Bulk moduli of crystals of space group Pm-3m

Listed below are 12 crystals of space group Pm-3m together with their bulk moduli. The values come from LDA calculations performed in the unnamed plane-wave code. The mean atomic mass given in the table is derived from the composition alone.

| crystal | bulk modulus (GPa) | mean atomic mass (u) |
|---|---|---|
| ZrIr3 | 313 | 167 |
| ScRh3C | 256 | 73 |
| NaNbO3 | 206 | 33 |
| TiCo3 | 262 | 56 |
| Co3InN | 247 | 61 |
| ScIr3 | 289 | 155 |
| Cu3Pd | 199 | 74 |
| TiAl3 | 118 | 32 |
| HfRh3 | 264 | 122 |
| ScCo3C | 253 | 47 |
| TaRu3 | 322 | 121 |
| Pd3In | 192 | 109 |

The bulk moduli range from 118 GPa for TiAl3 to 322 GPa for TaRu3. In general, the mean atomic mass rises with the bulk modulus, though not in every case.

A case that does not fit is the comparison of TiCo3 (bulk modulus 262 GPa, mean atomic mass 56 u) with Pd3In (bulk modulus 192 GPa, mean atomic mass 109 u), where the higher bulk modulus is accompanied by a lower mean atomic mass. A further exception is ScCo3C compared with Cu3Pd: the bulk modulus of ScCo3C is higher (253 GPa against 199 GPa), yet its mean atomic mass is lower (47 u against 74 u). TiCo3 and HfRh3 have nearly the same bulk modulus (262 GPa and 264 GPa) but clearly different mean atomic masses (56 u and 122 u).